**Computed reflectance at 589 nm, mean nearest-neighbour distance and effective hole mass of crystals that contain silicon**

Each row is one of 10 crystals that contain silicon. The columns give the reflectance at 589 nm, mean nearest-neighbour distance and effective hole mass. These are calculated values, obtained with r2SCAN in VASP.

\begin{tabular}{lrrrr}
\hline
crystal & structure & reflectance at 589 nm (\%) & mean nearest-neighbour distance (Å) & hole mass (mₑ) \\
\hline
CdCu2SiTe4 & Ama2 & 31 & 2.60 & 0.20 \\
MgCuAgSiSe4 & I-4 & 25 & 2.39 & 0.43 \\
CaAg2SiS4 & I222 & 22 & 2.32 & 0.40 \\
Cu2SiSe3 & Cc & 31 & 2.32 & 0.29 \\
CaAu2SiS4 & I222 & 21 & 2.28 & 0.53 \\
CuSiPS & R3m & 31 & 2.16 & 0.51 \\
SiPb6O8 & F-43m & 16 & 2.00 & 2.20 \\
Sr2SiGeO6 & Pmma & 12 & 2.00 & 1.13 \\
Si5SnN8 & Pm & 13 & 1.75 & 1.22 \\
Si2PN3 & P2\_1 & 23 & 1.65 & 0.79 \\
\hline
\end{tabular}

Mean reflectance at 589 nm: 30 % for the 4 crystals that contain copper, 18 % for the others. As a rule of thumb, a higher reflectance at 589 nm comes with a smaller effective hole mass in this table. Some crystals do not follow it. One exception is CuSiPS. It has a higher reflectance at 589 nm than CaAg2SiS4 (31 % against 22 %), but its effective hole mass is larger (0.51 mₑ against 0.40 mₑ). SiPb6O8 and Sr2SiGeO6 also break the trend. Reflectance at 589 nm: 16 % for SiPb6O8, 12 % for Sr2SiGeO6. Effective hole mass: 2.20 mₑ for SiPb6O8, 1.13 mₑ for Sr2SiGeO6. So SiPb6O8 has the higher reflectance at 589 nm but the larger effective hole mass.